The table lists the density of states near the Fermi level, distance to the site's neighbours and change in volume per atom of 8 point defects in crystals that contain tellurium, calculated with r2SCAN+D3(BJ) in the unnamed plane-wave code.

| crystal | crystal structure | defect | DOS within 0.4 eV of the Fermi level (states/eV per atom) | mean distance to neighbours (Å) | change in volume (%) |
|---|---|---|---|---|---|
| NbTe2 | CdI2 type | 25% Bi | 0.6 | 3.00 | -0.5 |
| Hf3Te2 | I4/mmm | 6.67% Ti | 0.6 | 3.05 | -0.8 |
| TiTe2 | CdI2 type | Ta-doped, cell of 27 atoms | 0.5 | 2.78 | 0.3 |
| SiTe2 | CdI2 type | 6.25% Al | 0.4 | 2.76 | 0.0 |
| W2Mo2Te5Se3 | Pm | 20% Sb | 0.4 | 2.74 | -1.8 |
| Sb8Te3 | R-3m | 4.17% Nb | 0.3 | 2.87 | -2.7 |
| Hf3Te2S4 | P3m1 | Nb-doped, cell of 36 atoms | 0.3 | 2.53 | -1.2 |
| HfPtTe2Se2 | P3m1 | Sb-doped, cell of 24 atoms | 0.2 | 2.63 | -2.3 |

The distance to the site's neighbours ranges from 2.53 Å for Nb-doped Hf3Te2S4 to 3.05 Å for Hf3Te2 with 6.67% Ti. There is a tendency for a higher density of states near the Fermi level to go with a larger distance to the site's neighbours. One counterexample is SiTe2 with 6.25% Al, whose density of states near the Fermi level of 0.4 states/eV per atom is higher than that of Sb8Te3 with 4.17% Nb (0.3 states/eV per atom), although its distance to the site's neighbours, 2.76 Å, is smaller than the 2.87 Å of Sb8Te3 with 4.17% Nb.